Table of lattice parameter a, density of states near the Fermi level and Fermi velocity for crystals of the CsCl type that contain ruthenium

Calculations with AM05, carried out in VASP, gave the lattice parameter a, density of states near the Fermi level and Fermi velocity of 7 crystals of the CsCl type that contain ruthenium shown in the table. The mean atomic mass was not calculated but followed directly from the formula of each crystal.

| crystal | a (Å) | DOS within 0.2 eV of the Fermi level (states/eV per atom) | mean atomic mass (u) | mean Fermi velocity (×10⁵ m/s) |
|---|---|---|---|---|
| PtRu | 3.0625 | 1.4 | 148 | 4.03 |
| HfRu | 3.1987 | 0.2 | 140 | 7.32 |
| NbRu | 3.1330 | 1.5 | 97 | 3.32 |
| CuRu | 2.9109 | 1.2 | 82 | 3.95 |
| FeRu | 2.9056 | 1.3 | 78 | 4.03 |
| ScRu | 3.1673 | 0.9 | 73 | 5.26 |
| AlRu | 2.9739 | 0.8 | 64 | 5.71 |

Among these crystals, the Fermi velocity reached its maximum of 7.32 ×10⁵ m/s for HfRu and its minimum of 3.32 ×10⁵ m/s for NbRu. In most cases, a higher Fermi velocity was accompanied by a lower density of states near the Fermi level. Compared with CuRu, PtRu had a higher Fermi velocity (4.03 ×10⁵ m/s against 3.95 ×10⁵ m/s) but a higher density of states near the Fermi level (1.4 states/eV per atom against 1.2 states/eV per atom), contrary to the trend.